The table lists the elastic constant C12, elastic constant C33, density and mean nearest-neighbour distance of 11 crystals that contain thallium. All values were calculated with SevenNet-l3i5 in SevenNet.

```
crystal,structure,C12 (GPa),C33 (GPa),density (g/cm³),mean nearest-neighbour distance (Å)
LiTlAg2,I4/mmm,46.0,66.71,9.29,2.992
TlBiSeO,P4/mmm,78.2,131.08,8.93,2.781
LiTlFe2,P6_3/mmc,294.7,226.13,8.88,2.551
LiZn2Tl,I4/mmm,37.6,50.30,7.71,2.872
Al2TlCuO4,P-6m2,96.0,442.90,6.78,1.972
GaTlSb2,P-4m2,25.4,47.28,6.24,2.772
InTlP2,R3m,26.9,88.73,5.83,2.589
AlTlSiO4,P6_3,34.0,180.45,4.90,1.860
Tl3As5O9,P31m,0.6,19.75,4.89,1.923
KTlBr2,P-3m1,11.7,26.18,4.32,3.379
Ca6MgTl,R-3m,17.3,40.92,2.81,3.492
```

Of all the crystals, Al2TlCuO4 has the highest elastic constant C33 (442.90 GPa). Tl3As5O9 has the lowest elastic constant C33 (19.75 GPa). In most cases, a higher elastic constant C33 goes with a higher elastic constant C12. There may be exceptions. InTlP2 does not fit the trend when compared with LiZn2Tl. It has the higher elastic constant C33 of the two (88.73 GPa and 50.30 GPa). However, its elastic constant C12 is lower (26.9 GPa and 37.6 GPa). 4 crystals in the table contain oxygen. Their mean elastic constant C33 is 193.54 GPa. The other crystals have a mean elastic constant C33 of 78.04 GPa.